Here are 11 films that contain gallium, each with its minimum direct gap, electron affinity and ionisation energy. The numbers come from calculations with PBEsol, run in VASP.

```
crystal              crystal structure                    film  minimum direct gap (eV)  electron affinity (eV)  ionisation energy (eV)
YGa3O6(0001)                         –   9 Å, Y at the surface                    1.665                   1.046                   2.527
Y2Al3Ga5N10(11-20)                   –   8 Å, Y at the surface                    1.741                   2.004                   3.745
ScGaN2(11-20)                      R3m                   8.3 Å                    1.641                   2.711                   4.277
Sc2Al5Ga3N10(11-20)                  –  8 Å, Sc at the surface                    2.324                   2.078                   4.396
Al2GaInN4(100)                     I-4                   9.1 Å                    0.575                   4.341                   4.792
Ga3In2As5(11-20)                   R3m                   8.3 Å                    1.056                   3.973                   4.964
GaAlAs2(11-20)                     R3m                  12.1 Å                    1.216                   4.280                   5.141
GaIn2AsP2(11-20)                  P3m1                   6.2 Å                    0.699                   4.717                   5.168
Al2GaAs3(010)                     Imm2                   6.0 Å                    0.668                   4.959                   5.178
Al2Ga2InP5(11-20)                  R3m                   5.9 Å                    0.529                   5.065                   5.505
GaN(110)                   zinc blende                   8.1 Å                    1.664                   4.270                   5.802
```

GaN(110) has the highest ionisation energy in the table. The lowest belongs to YGa3O6(0001). Look down the table, and a pattern appears. A higher ionisation energy generally goes with a larger electron affinity. GaN(110) and GaIn2AsP2(11-20) break the pattern. The ionisation energy of GaN(110), 5.802 eV, is higher than the 5.168 eV of GaIn2AsP2(11-20). Even so, its electron affinity is smaller: 4.270 eV against 4.717 eV.